# Calculated surface energy, work function, mean nearest-neighbour distance and density of states near the Fermi level for a set of films with (11-20) faces that contain carbon

For 11 films with (11-20) faces that contain carbon, the surface energy, work function, mean nearest-neighbour distance and density of states near the Fermi level listed in the table are results of calculations carried out with the unnamed plane-wave code at the LDA level.

| crystal | crystal structure | film | surface energy (J/m²) | work function (eV) | mean nearest-neighbour distance (Å) | DOS within 0.2 eV of the Fermi level (states/eV per atom) |
|---|---|---|---|---|---|---|
| YTaC2(11-20) | R-3m | 9.7 Å | 2.8 | 3.49 | 2.158 | 0.27 |
| TiTa3C3(11-20) | R3m | 4.6 Å | 3.9 | 4.19 | 2.038 | 0.70 |
| TaNbC2(11-20) | P-6m2 | 4.5 Å | 3.0 | 4.19 | 2.084 | 0.61 |
| TiMo3C2N2(11-20) | P-3m1 | 7.1 Å | 3.5 | 4.19 | 2.054 | 0.58 |
| TiTaNbC3(11-20) | P3m1 | 4.6 Å | 4.0 | 4.26 | 2.119 | 0.60 |
| TiWC2(11-20) | R-3m | 9.1 Å | 3.5 | 4.53 | 2.078 | 0.38 |
| Si3Ge3Sn2C2(11-20) | R3m | 7.4 Å | 0.7 | 4.63 | 2.123 | 0.30 |
| WMo2C3(11-20) | P-6m2 | 4.3 Å | 4.1 | 4.63 | 2.055 | 0.71 |
| SiGe2C(11-20) | R3m | 8.8 Å | 1.0 | 4.71 | 2.001 | 0.31 |
| SiSn2C(11-20) | R3m | 5.8 Å | 0.8 | 4.77 | 2.093 | 0.51 |
| MoSiC2(11-20) | P6_3mc | 7.7 Å | 2.3 | 4.87 | 1.873 | 0.53 |

Taken together, the entries show the surface energy growing with the density of states near the Fermi level in most cases, so that a higher density of states near the Fermi level mostly goes with a higher surface energy. One departure from the trend concerns SiSn2C(11-20) and YTaC2(11-20). Although the density of states near the Fermi level of SiSn2C(11-20) is higher, at 0.51 states/eV per atom compared with 0.27 states/eV per atom, its surface energy is lower, 0.8 J/m² against 2.8 J/m².

The density of states near the Fermi level spans the range from 0.27 states/eV per atom for YTaC2(11-20) to 0.71 states/eV per atom for WMo2C3(11-20). Those 3 crystals in the table that contain molybdenum show a mean density of states near the Fermi level of 0.61 states/eV per atom, the rest one of 0.46 states/eV per atom.